Point defects in crystals that contain oxygen, with calculated maximum atomic spin moment and maximum gap near the Fermi level

This table holds calculated maximum atomic spin moment and maximum gap near the Fermi level for 21 point defects in crystals that contain oxygen. The method was WC, and the program SIESTA 5.4.2. The crystal structures had been relaxed beforehand with a different method, r2SCAN.

| crystal | crystal structure | defect | max. spin moment of an atom (μB) | max. gap near the Fermi level (eV) |
|---|---|---|---|---|
| TiNiO3 | R-3 | 25% Fe | 3.74 | 0.746 |
| SnSiO4 | C222_1 | Si vacancy, cell of 23 atoms | 1.12 | 0.607 |
| LuNbO4 | P2/c | Nb vacancy, cell of 23 atoms | 1.09 | 2.313 |
| Zr3SiO8 | Cmmm | Zr vacancy (site 1 of 2), cell of 23 atoms | 0.84 | 1.919 |
| Hf2SiSnO8 | I-4m2 | Sn vacancy, cell of 47 atoms | 0.70 | 2.402 |
| MgZnSn4O10 | Amm2 | 5% N | 0.66 | 0.829 |
| GeO2 | P4_2/mnm | Ge vacancy, cell of 23 atoms | 0.58 | 1.599 |
| MgZn2CdO4 | Pm | 6.25% N | 0.57 | 0.358 |
| YInO3 | R32 | In vacancy, cell of 29 atoms | 0.52 | 2.200 |
| LaCuO2 | R-3m | 12.5% Cd | 0.35 | 1.449 |
| LaOF | R-3m | Cu interstitial, cell of 25 atoms | 0.34 | 2.068 |
| Si2GeO6 | C2 | Bi-doped, cell of 36 atoms | 0.33 | 3.604 |
| BiAsO4 | P2_1/c | H interstitial, cell of 25 atoms | 0.30 | 1.576 |
| LaYO3 | P3m1 | La vacancy, cell of 29 atoms | 0.28 | 3.984 |
| MgSiO3 | C2/c | 25% Sb | 0.27 | 2.350 |
| PbTiO3 | P4mm | As-doped, cell of 40 atoms | 0.27 | 0.767 |
| ZnO | zinc blende | Ag-doped, cell of 32 atoms | 0.25 | 0.513 |
| Al2CO | P-6m2 | Al vacancy (next to 3 C and 2 O), cell of 31 atoms | 0.21 | 0.856 |
| AgReO4 | I4_1/a | Mo-doped, cell of 24 atoms | 0.14 | 1.806 |
| MgCdSiSnO6 | R3 | Mg vacancy, cell of 69 atoms | 0.11 | 2.362 |
| WO3 | P6/mmm | 11.1% Ti | 0.00 | 0.569 |

Among these crystals the maximum gap near the Fermi level is largest for the La vacancy in LaYO3 (3.984 eV) and smallest for MgZn2CdO4 with 6.25% N (0.358 eV). The maximum atomic spin moment does not follow the maximum gap near the Fermi level in any evident way here.